### Computed maximum zone-centre phonon frequency without LO shift, minimum optical phonon frequency and mean nearest-neighbour distance for crystals that contain iridium

Using MACE with MACE-MPA-0, we computed the maximum zone-centre phonon frequency without LO shift, minimum optical phonon frequency and mean nearest-neighbour distance of 16 crystals that contain iridium, and the table reports the results. Only the mean atomic mass is not a computed quantity here, as it is determined by the formula.

```
crystal       structure  mean atomic mass (u)  max. phonon at Γ, no LO shift (cm⁻¹)  min. optical phonon at Γ (cm⁻¹)  mean nearest-neighbour distance (Å)
HfIrRu2O8          Pmmm                 58.40                                   731                             62.8                                 2.01
LaIrPb2O6           R-3                 84.15                                   611                             47.9                                 2.15
Co2IrRuSi8         Pmmm                 52.99                                   361                             61.3                                 2.35
CoIrAsP            Pmm2                 89.26                                   338                           −120.6                                 2.38
AlGaIr2          P4/mmm                120.29                                   337                             88.4                                 2.62
NiIr2Mo2Si4        P3m1                 83.04                                   331                             27.8                                 2.39
Al3NiIrRu          P3m1                 72.15                                   323                            144.4                                 2.55
Al3NiRhIr          P3m1                 72.46                                   316                            131.6                                 2.55
CoIrRu2           P-6m2                113.32                                   249                            112.7                                 2.60
TiIr               Pmma                120.04                                   231                             77.8                                 2.63
CuIr               P3m1                127.88                                   223                             75.6                                 2.60
FeCoIr6          P4/mmm                158.51                                   211                             93.3                                 2.69
CuIr               Cmmm                127.88                                   211                            −88.9                                 2.60
CuAgIrRu           P3m1                116.18                                   196                             49.4                                 2.66
IrMo               Pmma                144.09                                   193                            104.3                                 2.72
VIr3         Cu3Au type                156.90                                   184                            112.1                                 2.72
```

Among these crystals, HfIrRu2O8 has the highest maximum zone-centre phonon frequency without LO shift, 731 cm⁻¹, and VIr3 the lowest, 184 cm⁻¹. Crystals with a larger mean nearest-neighbour distance tend to have a lower maximum zone-centre phonon frequency without LO shift, although the trend is not strict. An example that departs from the trend is AlGaIr2. Its mean nearest-neighbour distance of 2.62 Å lies above the 2.55 Å of Al3NiRhIr, yet its maximum zone-centre phonon frequency without LO shift is higher: 337 cm⁻¹ against 316 cm⁻¹. Where a phonon frequency in the table is negative, it should be read as an imaginary frequency. This means that the structure is not stable in the form considered.